This log entry collects the band gaps of 8 crystals that contain lutetium, calculated at the PBEsol level in ABINIT. Do not count the mean atomic mass among the results. You can work it out from the formula.

| crystal | structure | mean atomic mass (u) | band gap (eV) |
|---|---|---|---|
| LuNi2 | cubic Laves | 97 | 0.000 |
| LuAlGa2Se6 | R3 | 82 | 0.513 |
| LuGa2BiO6 | P4/mmm | 62 | 1.999 |
| LaLuMgO4 | I4mm | 57 | 2.852 |
| LuYSc2O6 | P4/mmm | 45 | 2.474 |
| LuScMn2O6 | P-3m1 | 43 | 0.000 |
| LuYAl2O6 | I-42m | 41 | 3.771 |
| LuAl2GaO6 | Cm | 39 | 3.258 |

Now compare mean atomic mass and band gap. Crystals with a higher mean atomic mass mostly have a smaller band gap. This is a tendency, not a strict rule. Not every pair follows the trend. For LuGa2BiO6 the mean atomic mass is 62 u and the band gap is 1.999 eV. For LuScMn2O6 they are 43 u and 0.000 eV. So LuGa2BiO6 has the higher mean atomic mass, but its band gap is larger.